For a first look at crystals of space group Amm2, the table shows the maximum zone-centre phonon frequency without LO shift, density and volume per atom of 10 of them, as calculated with MACE-MPA-0 in MACE.

\begin{tabular}{lrrr}
\hline
crystal & max. phonon at Γ, no LO shift (cm⁻¹) & density (g/cm³) & volume per atom (Å³) \\
\hline
Al4SbAs3 & 335 & 3.81 & 24.73 \\
Sr2Zr2Se5O & 545 & 4.69 & 27.20 \\
Y2Mn2AlSb & 240 & 5.63 & 21.46 \\
GeSnO3 & 670 & 5.72 & 13.91 \\
Cu4Hg2GeSnTe8 & 185 & 6.33 & 30.62 \\
CaTaNb2O6 & 702 & 6.56 & 12.74 \\
La2AuPdSi4 & 336 & 7.02 & 20.52 \\
Co3Pd2PtSi3 & 352 & 9.79 & 12.61 \\
Ag3Au3Sn2 & 125 & 12.21 & 19.59 \\
Ta2Co5Ir & 248 & 13.83 & 12.74 \\
\hline
\end{tabular}

Of all the crystals in the table, Cu4Hg2GeSnTe8 has the largest volume per atom, 30.62 Å³, and Co3Pd2PtSi3 has the smallest, 12.61 Å³. There is a tendency here: a larger volume per atom usually goes along with a lower density. The trend is not followed by Ag3Au3Sn2 and CaTaNb2O6. The volume per atom of Ag3Au3Sn2 is larger (19.59 Å³, against 12.74 Å³ for CaTaNb2O6), while the density of Ag3Au3Sn2, at 12.21 g/cm³, is higher than the 6.56 g/cm³ of CaTaNb2O6. Ag3Au3Sn2 has the larger volume per atom but also the heavier atoms, 143.99 u on average compared with 50.28 u for CaTaNb2O6. The heavier atoms explain why Ag3Au3Sn2 ends up the denser of the two. A further exception shows up when we compare Cu4Hg2GeSnTe8 with Al4SbAs3. Even though Cu4Hg2GeSnTe8 has the larger volume per atom of the two (30.62 Å³ versus 24.73 Å³), the density of Cu4Hg2GeSnTe8 is higher, with 6.33 g/cm³ while Al4SbAs3 reaches 3.81 g/cm³. The atoms in Cu4Hg2GeSnTe8 weigh 116.72 u on average, while those in Al4SbAs3 weigh 56.81 u. This difference in mass is why Cu4Hg2GeSnTe8 is denser, even with its larger volume per atom. For Co3Pd2PtSi3, the volume per atom is 12.61 Å³ and the density is 9.79 g/cm³. For Ta2Co5Ir, the volume per atom is close at 12.74 Å³, but the density is clearly different at 13.83 g/cm³.